# Calculated minimum direct gap and ionisation energy of films with (100) faces

The following table gives calculated values for the minimum direct gap and ionisation energy of 10 films with (100) faces. All values come from PBEsol calculations performed in Quantum ESPRESSO. The crystal structures used in these calculations had previously been relaxed with PBE.

\begin{tabular}{lrrrr}
\hline
crystal & crystal structure & film & minimum direct gap (eV) & ionisation energy (eV) \\
\hline
HfO2(100) & Pca2\_1 & 10.5 Å & 4.19 & 7.1 \\
LiNO2(100) & Imm2 & 9.9 Å & 2.67 & 6.4 \\
TiO2(100) & – & 9 Å, O at the surface & 2.41 & 7.7 \\
BaCdSbF(100) & P4/nmm & 9.3 Å & 0.81 & 3.3 \\
HfNF(100) & Pmn2\_1 & 6.6 Å & 2.16 & 4.9 \\
SnPbSe2(100) & P4/nmm & 8.7 Å & 0.84 & 4.5 \\
ZrO2(100) & P4\_2/nmc & 5.4 Å & 2.67 & 5.0 \\
GeSe2(100) & Fdd2 & 12.7 Å & 1.15 & 5.5 \\
ZrTiO4(100) & I-4m2 & 5.9 Å & 2.75 & 6.7 \\
Cd3TeSeS(100) & Imm2 & 8.9 Å & 1.10 & 5.5 \\
\hline
\end{tabular}

At the upper end of the range of minimum direct gaps stands HfO2(100) with 4.19 eV, and at the lower end BaCdSbF(100) with 0.81 eV. A larger minimum direct gap is usually accompanied by a higher ionisation energy in this table. Not every crystal fits. HfNF(100) has a larger minimum direct gap than Cd3TeSeS(100) (2.16 eV against 1.10 eV), but a lower ionisation energy (4.9 eV against 5.5 eV). A mean minimum direct gap of 2.94 eV is found for the 5 entries that contain oxygen, against 1.21 eV for the rest of the table.